### Results for crystals of space group I422: lattice parameter a and density

The following 10 crystals of space group I422 are shown with lattice parameter a and density. The calculations used PBE and were run in CP2K. Unlike the other values, the mean atomic mass follows directly from the formula.

```
crystal   a (Å)  density (g/cm³)  mean atomic mass (u)
NiHgPb4  7.5732             11.4                 181.3
AuRhPb4  7.2053             12.3                 188.1
HgPtPb4  7.5871             12.4                 204.1
ZnAl4Pd  6.2372              4.7                  46.6
V2Se8I   9.7796              4.7                  78.2
Nb2Se8I  9.8283              5.0                  85.9
HgPdPb4  7.5548             11.5                 189.3
Ta2Se8I  9.8164              5.9                 101.9
Sb2Se8I  9.2786              4.9                  91.1
Na4MgAu  7.9617              3.0                  52.2
```

In general, the higher the mean atomic mass, the higher the density. Compare HgPdPb4 and AuRhPb4. The mean atomic mass is higher for HgPdPb4 (189.3 u) than for AuRhPb4 (188.1 u). The density is lower for HgPdPb4 (11.5 g/cm³) than for AuRhPb4 (12.3 g/cm³). The volume per atom of HgPdPb4 is 27.36 Å³. That of AuRhPb4 is 25.46 Å³. This difference makes HgPdPb4 less dense, even with its heavier atoms. Density is mean atomic mass over volume per atom.